### Crystals of space group Pmmm: calculated Fermi velocity and minimum optical phonon frequency

For 13 crystals of space group Pmmm, the Fermi velocity and minimum optical phonon frequency were calculated with PBE using VASP, and the results are given below.

```json
[
  {"crystal": "Zn2NiCu", "mean Fermi velocity (×10⁵ m/s)": 6.609, "min. optical phonon at Γ (cm⁻¹)": 130.36},
  {"crystal": "TiZnNi2", "mean Fermi velocity (×10⁵ m/s)": 3.013, "min. optical phonon at Γ (cm⁻¹)": 151.84},
  {"crystal": "Ta2AlCu", "mean Fermi velocity (×10⁵ m/s)": 3.902, "min. optical phonon at Γ (cm⁻¹)": 74.56},
  {"crystal": "Fe2CoCu", "mean Fermi velocity (×10⁵ m/s)": 2.952, "min. optical phonon at Γ (cm⁻¹)": 130.08},
  {"crystal": "TiAlCoMo", "mean Fermi velocity (×10⁵ m/s)": 2.952, "min. optical phonon at Γ (cm⁻¹)": 115.10},
  {"crystal": "Fe2CoAu", "mean Fermi velocity (×10⁵ m/s)": 3.382, "min. optical phonon at Γ (cm⁻¹)": 110.15},
  {"crystal": "Hf2SiGe", "mean Fermi velocity (×10⁵ m/s)": 4.802, "min. optical phonon at Γ (cm⁻¹)": 73.01},
  {"crystal": "TiVC2", "mean Fermi velocity (×10⁵ m/s)": 3.896, "min. optical phonon at Γ (cm⁻¹)": -218.35},
  {"crystal": "ScNbH2", "mean Fermi velocity (×10⁵ m/s)": 3.178, "min. optical phonon at Γ (cm⁻¹)": 143.69},
  {"crystal": "MnCoNiRu", "mean Fermi velocity (×10⁵ m/s)": 2.610, "min. optical phonon at Γ (cm⁻¹)": 170.62},
  {"crystal": "TaCoIrRu", "mean Fermi velocity (×10⁵ m/s)": 3.858, "min. optical phonon at Γ (cm⁻¹)": 119.26},
  {"crystal": "ScVH2", "mean Fermi velocity (×10⁵ m/s)": 2.370, "min. optical phonon at Γ (cm⁻¹)": 165.20},
  {"crystal": "ScTaH2", "mean Fermi velocity (×10⁵ m/s)": 3.381, "min. optical phonon at Γ (cm⁻¹)": 139.82}
]
```

The minimum optical phonon frequency ranges from -218.35 cm⁻¹ for TiVC2 to 170.62 cm⁻¹ for MnCoNiRu. Crystals with a higher minimum optical phonon frequency mostly have a lower Fermi velocity, though not without exception. The tendency does not hold for Zn2NiCu and Fe2CoAu. With 130.36 cm⁻¹ against 110.15 cm⁻¹, Zn2NiCu leads in minimum optical phonon frequency, while its Fermi velocity of 6.609 ×10⁵ m/s is higher than the 3.382 ×10⁵ m/s of Fe2CoAu. Zn2NiCu and Fe2CoCu have nearly the same minimum optical phonon frequency, 130.36 cm⁻¹ and 130.08 cm⁻¹, but clearly different Fermi velocity: 6.609 ×10⁵ m/s against 2.952 ×10⁵ m/s. The phonon frequencies below follow the usual convention: imaginary values are written with a negative sign. Where one appears, the structure is not stable in this form.